### Calculated mean nearest-neighbour distance, surface energy and density of states near the Fermi level of films that contain silicon

Listed below are 19 films that contain silicon with their mean nearest-neighbour distance, surface energy and density of states near the Fermi level, calculated in CP2K at the PBE level.

```
crystal	crystal structure	film	mean nearest-neighbour distance (Å)	surface energy (J/m²)	DOS within 0.2 eV of the Fermi level (states/eV per atom)
CoPdSi2(100)	P2_1	4.6 Å	2.3516	0.93	0.580
NiSi2(0001)	CdI2 type	15.9 Å	2.3901	1.61	0.448
CaSi2(11-20)	CdI2 type	7.7 Å	2.6559	0.82	0.358
WSiGe(001)	Cmcm	11.5 Å	2.5688	1.93	0.624
ZrHfSi2(100)	P2_1/m	10.6 Å	2.6225	1.83	0.501
CoSi2(110)	fluorite	9.5 Å	2.3103	1.74	0.574
NiSiGe(110)	half-Heusler	3.9 Å	2.3549	0.98	0.461
HfTiSi2(010)	Pmn2_1	13.3 Å	2.5107	2.62	0.485
ZrSi(001)	Cmcm	17.0 Å	2.5850	1.80	0.372
NiPdSi2(010)	P2_1/m	10.2 Å	2.3169	1.57	0.398
Ni2SiGe(010)	Pmc2_1	5.7 Å	2.2856	1.90	0.656
Hf2Si3Ge(100)	C2	6.6 Å	2.6400	1.78	0.538
PtSi(001)	Pnma	8.9 Å	2.4174	1.54	0.389
HfSi(010)	Pnma	7.5 Å	2.5438	1.88	0.489
NiPtSi(110)	I-4m2	9.8 Å	2.3738	1.49	0.467
ZrPtSi2(100)	Pmn2_1	8.1 Å	2.5505	1.18	0.387
HfCo2Si2(100)	I4/mmm	9.3 Å	2.3474	2.67	0.858
TiSi(001)	Pnma	7.4 Å	2.4647	2.44	1.047
LuSi2(11-20)	P6/mmm	8.2 Å	2.5418	0.59	0.338
```

Crystals with a higher surface energy tend to have a higher density of states near the Fermi level. The tendency does not hold for ZrSi(001) compared with CoPdSi2(100). Although the surface energy of ZrSi(001) is higher, at 1.80 J/m² against 0.93 J/m², its density of states near the Fermi level of 0.372 states/eV per atom is lower than the 0.580 states/eV per atom of CoPdSi2(100).

The surface energy of HfTiSi2(010), 2.62 J/m², is close to that of HfCo2Si2(100), 2.67 J/m². Their densities of states near the Fermi level differ clearly: 0.485 states/eV per atom against 0.858 states/eV per atom. The 3 crystals that contain cobalt have a mean density of states near the Fermi level of 0.671 states/eV per atom, the others a mean of 0.497 states/eV per atom.